Defect formation energy, outward shift of the neighbours, maximum gap near the Fermi level and maximum shift of a host atom of point defects in crystals that contain hafnium

The defect formation energy, outward shift of the neighbours, maximum gap near the Fermi level and maximum shift of a host atom of 12 point defects in crystals that contain hafnium in this table come from rev-vdW-DF2 calculations in VASP.

```
crystal,crystal structure,defect,defect formation energy (eV),mean outward shift of neighbours (Å),max. gap near the Fermi level (eV),max. shift of a host atom (Å)
HfSnSe4,P-3m1,"Sn vacancy, cell of 23 atoms",2.660,-0.1,0.27,0.975
HfSnS4,P3m1,"Hf-on-Sn antisite, cell of 24 atoms",-3.051,0.0,0.49,0.027
Zr2HfS6,P-3m1,"Hf-on-Zr antisite, cell of 36 atoms",-0.054,0.0,0.76,0.020
HfPtSe2S2,Pm,"S-on-Se antisite (next to 1 Hf and 2 Pt), cell of 24 atoms",-0.331,0.0,0.55,0.032
ZrHfSe4,P-3m1,"Zr vacancy, +1.5% biaxial strain in the (0001) plane, cell of 23 atoms",5.851,0.0,0.65,0.836
ZrHfSn2Se4S4,P3m1,"Se vacancy (site 3 of 4), cell of 35 atoms",1.060,0.0,0.21,0.590
ZrHf3Se5S3,Cm,"Se-on-S antisite (site 2 of 3), cell of 24 atoms",0.579,0.0,0.37,0.034
Hf2Se3S,P3m1,"Hf vacancy (next to 3 S and 3 Se), cell of 23 atoms",6.427,0.2,0.42,1.103
Zr2HfSe3S3,P3m1,"Zr vacancy (site 1 of 2), cell of 35 atoms",6.386,0.2,0.44,1.074
HfTiS4,P-3m1,"Hf vacancy, cell of 23 atoms",7.441,0.2,0.58,1.256
ZrHfS4,P-3m1,"Zr vacancy, cell of 23 atoms",7.301,0.3,1.14,1.311
Hf3TiS8,P2/m,"S vacancy (site 2 of 3), cell of 23 atoms",3.016,0.3,1.02,0.370
```

Defect formation energy ranges from -3.051 eV for the Hf-on-Sn antisite in HfSnS4 to 7.441 eV for the Hf vacancy in HfTiS4. Crystals with a higher defect formation energy mostly have a larger maximum shift of a host atom as well. The Hf-on-Zr antisite in Zr2HfS6 does not fit this trend. Its defect formation energy is higher than that of the Hf-on-Sn antisite in HfSnS4 (-0.054 eV against -3.051 eV), yet its maximum shift of a host atom is smaller (0.020 Å against 0.027 Å).

The defects are neutral. Their energies refer to atoms exchanged with the pure elements.